Here we compare 9 films that contain cobalt. For each, the table gives the maximum atomic spin moment and work function. These were calculated with revPBE, using GPAW. The atomic positions and cells had already been relaxed with PBE.

```
crystal          crystal structure                     film  max. spin moment of an atom (μB)  work function (eV)
TiCo(110)                        –   8 Å, Ti at the surface                             0.683                 4.0
Co2B(101)                   I4/mcm                    8.1 Å                             1.322                 4.5
TiCo2Pt(110)                     –   8 Å, Pt at the surface                             1.631                 4.7
Co2NiIr(110)                  Pmmm                    8.4 Å                             1.797                 5.0
Co5Pd2(0001)                     –  14 Å, Pd at the surface                             1.849                 4.8
FeCo2Ni2Pd(001)                  –  12 Å, Pd at the surface                             2.746                 4.8
FeCoNi(001)                      –  12 Å, Fe at the surface                             2.870                 4.9
Fe3Co2Pt(010)                 Cmmm                    5.8 Å                             2.991                 4.0
MnCo2Pd(110)                  P4mm                    7.8 Å                             3.903                 4.4
```

Of all crystals in the table, MnCo2Pd(110) has the largest maximum atomic spin moment, at 3.903 μB. The smallest maximum atomic spin moment belongs to TiCo(110), at 0.683 μB. Compare the work function with the maximum atomic spin moment. No clear pattern connects the two in this table. Among the crystals that contain iron, 3 in all, the mean maximum atomic spin moment is 2.869 μB. Among the remaining ones it is 1.864 μB.